## Table of films with (010) faces that contain oxygen with computed band gap and electron affinity

The table below lists band gap and electron affinity for 10 films with (010) faces that contain oxygen, all calculated with WC in SIESTA. Before these calculations, the crystal structures were relaxed with a different method, PBE.

```
crystal         crystal structure    film  band gap (eV)  electron affinity (eV)
AlInCu2O4(010)               C2/m   7.7 Å           0.29                    4.50
NaCuO2(010)                  C2/m   8.3 Å           0.49                    3.53
Bi4PClO4(010)                C2/m   7.8 Å           1.00                    3.48
Ge2N2O(010)                Cmc2_1  11.7 Å           1.60                    5.00
Mg2ZnCdO4(010)                 Cm   6.7 Å           1.81                    3.75
Mg2ZnO3(010)                 Immm   8.6 Å           2.58                    2.44
ZrHfO4(010)                  Cmmm  10.4 Å           2.76                    4.05
SiGeO4(010)                    Pc   7.1 Å           3.07                    4.79
ZrGeO4(010)                P2_1/m   7.4 Å           3.19                    3.83
HfTiO4(010)                P2_1/m   7.3 Å           3.38                    3.95
```

There is no obvious pattern linking the electron affinity to the band gap in these results. Of all entries, HfTiO4(010) has the largest band gap, at 3.38 eV, and AlInCu2O4(010) the smallest, at 0.29 eV.